**Formation energy and lattice parameter a of crystals of space group P3m1 that contain selenium**

The rows hold 18 crystals of space group P3m1 that contain selenium. Their formation energy and lattice parameter a are calculated values, obtained with rev-vdW-DF2 in VASP.

```
crystal       formation energy (eV/atom)   a (Å)
CrWSe2S2                         -0.6889  3.1805
V2WSe4S2                         -0.7786  3.2546
TiMoSe3S                         -0.9083  3.3426
Ta2SnSe4S2                       -0.5998  3.4962
WPbSeS3                          -0.1837  3.4993
Ta2Mo2Te7Se                      -0.3369  3.5751
Zr2Mo2Te5Se3                     -0.6304  3.6076
TaSn2Se4S2                       -0.5215  3.6832
Pt4Se5S3                         -0.4004  3.7080
Ga2Ge2Se2S3                      -0.4310  3.7349
BePbSeS                          -0.5535  3.7840
Sn5Se7S3                         -0.3817  3.8122
AlGe2SbSe5                       -0.3958  3.9097
GaGe2SbSe5                       -0.2985  3.9365
HgGeSe                           -0.1157  3.9504
InGe2SbSe5                       -0.3253  4.0113
AlAuBi2Se5                       -0.3302  4.0327
GeBi2Sb2Se7                      -0.3147  4.0943
```

Where the formation energy is higher, the lattice parameter a is mostly larger too. One exception is WPbSeS3. Its formation energy is higher than that of AlGe2SbSe5, -0.1837 eV/atom against -0.3958 eV/atom. Yet its lattice parameter a is smaller, 3.4993 Å against 3.9097 Å. Ta2Mo2Te7Se and BePbSeS are another exception. Ta2Mo2Te7Se has the higher formation energy, -0.3369 eV/atom against -0.5535 eV/atom. Yet its lattice parameter a is smaller, 3.5751 Å against 3.7840 Å. The lattice parameter a of GeBi2Sb2Se7 is the largest here, at 4.0943 Å. That of CrWSe2S2 is the smallest, at 3.1805 Å. Replacing one element by the next in its group gives AlGe2SbSe5 3.9097 Å, GaGe2SbSe5 3.9365 Å, InGe2SbSe5 4.0113 Å. The lattice parameter a increases each time. Split the table. The 3 crystals that contain tungsten average 3.3115 Å in lattice parameter a, the remaining ones 3.7786 Å.